**Bulk modulus and shear modulus of crystals that contain aluminium**

Here we consider 18 crystals that contain aluminium and report their bulk modulus and shear modulus, which were calculated at the PBEsol level with the unnamed code.

<table>
<tr><th>crystal</th><th>bulk modulus (GPa)</th><th>shear modulus (GPa)</th></tr>
<tr><td>SrAl3Ge3Pb2H3 (R3)</td><td>51.62</td><td>15.07</td></tr>
<tr><td>AlAgHg2Se4 (I-42m)</td><td>55.98</td><td>16.11</td></tr>
<tr><td>Mg2AlIn (P2/m)</td><td>49.87</td><td>21.56</td></tr>
<tr><td>LaAl (CsCl type)</td><td>54.69</td><td>32.56</td></tr>
<tr><td>Al6Sb3AsP2 (P31m)</td><td>64.07</td><td>33.51</td></tr>
<tr><td>AlGaInAs3 (Imm2)</td><td>65.17</td><td>35.14</td></tr>
<tr><td>AlGa3SbAs2P (Pm)</td><td>68.09</td><td>40.50</td></tr>
<tr><td>La2Al3In (Pmm2)</td><td>64.96</td><td>46.42</td></tr>
<tr><td>ScAlBi2O6 (P-6m2)</td><td>155.78</td><td>48.79</td></tr>
<tr><td>Al2GaAg3O6 (C2/m)</td><td>165.68</td><td>59.03</td></tr>
<tr><td>TiTaAl5Mo (P4/mmm)</td><td>137.74</td><td>62.39</td></tr>
<tr><td>TiNbAl5W (P4/mmm)</td><td>138.50</td><td>62.62</td></tr>
<tr><td>TaAl3Rh2 (P4mm)</td><td>179.98</td><td>73.74</td></tr>
<tr><td>Sc3Al3Ga2Ir (P-62m)</td><td>110.07</td><td>75.36</td></tr>
<tr><td>TiAl2Co (P4/mmm)</td><td>146.47</td><td>90.49</td></tr>
<tr><td>ZnAl2O4 (spinel)</td><td>201.94</td><td>103.72</td></tr>
<tr><td>Al4GaCo5 (P4/mmm)</td><td>195.73</td><td>114.75</td></tr>
<tr><td>Ta2Al3C4 (P6_3/mmc)</td><td>224.98</td><td>155.03</td></tr>
</table>

The highest bulk modulus in the table belongs to Ta2Al3C4 (224.98 GPa), and the lowest to Mg2AlIn (49.87 GPa). In most cases, a crystal with a higher shear modulus than another also has a higher bulk modulus.

An example of an exception is provided by Sc3Al3Ga2Ir and ScAlBi2O6. The shear modulus is higher for Sc3Al3Ga2Ir (75.36 GPa) than for ScAlBi2O6 (48.79 GPa), but the bulk modulus is lower for Sc3Al3Ga2Ir, at 110.07 GPa against 155.78 GPa. Averaged over the 3 crystals that contain tantalum, the bulk modulus is 180.90 GPa, while the remaining crystals average 105.91 GPa.